This brief covers 12 crystals of three elements. Their maximum atomic spin moments were calculated with BLYP, run in VASP. The geometries used were relaxed with r2SCAN in advance. The mean atomic mass is fixed by the formula and does not depend on the calculations.

| crystal | max. spin moment of an atom (μB) | mean atomic mass (u) |
|---|---|---|
| Ir3WO8 (Immm) | 0.000 | 74.0 |
| Ti3WO8 (Immm) | 0.351 | 38.0 |
| TiTaO4 (I4_1md) | 0.740 | 48.8 |
| V3IrO8 (C2/m) | 0.744 | 39.4 |
| V3MoO8 (C2/m) | 1.344 | 31.4 |
| V3WO8 (C2/m) | 1.521 | 38.7 |
| FeCo2Ge (Heusler) | 2.738 | 61.6 |
| TaCrO4 (I4_1md) | 2.744 | 49.5 |
| Fe2CoPt5 (I4/mmm) | 3.046 | 143.3 |
| Fe2NiPt5 (I4/mmm) | 3.085 | 143.2 |
| Fe2PdPt5 (I4/mmm) | 3.150 | 149.2 |
| MnFe2Pt5 (I4/mmm) | 3.590 | 142.8 |

Of all the entries, MnFe2Pt5 has the largest maximum atomic spin moment, at 3.590 μB. The smallest maximum atomic spin moment, 0.000 μB, is found for Ir3WO8. The mean atomic mass and the maximum atomic spin moment broadly move together: crystals with a higher mean atomic mass generally have a larger maximum atomic spin moment. For Ir3WO8 and V3WO8 the order is different: Ir3WO8 has the higher mean atomic mass (74.0 u versus 38.7 u), while its maximum atomic spin moment (0.000 μB) is smaller than that of V3WO8 (1.521 μB). A similar mean atomic mass does not mean a similar maximum atomic spin moment. For TiTaO4 and TaCrO4 the mean atomic mass is 48.8 u and 49.5 u, but the maximum atomic spin moment is 0.740 μB and 2.744 μB. The mean maximum atomic spin moment is 1.063 μB over the 7 crystals that contain oxygen and 3.122 μB over the remainder.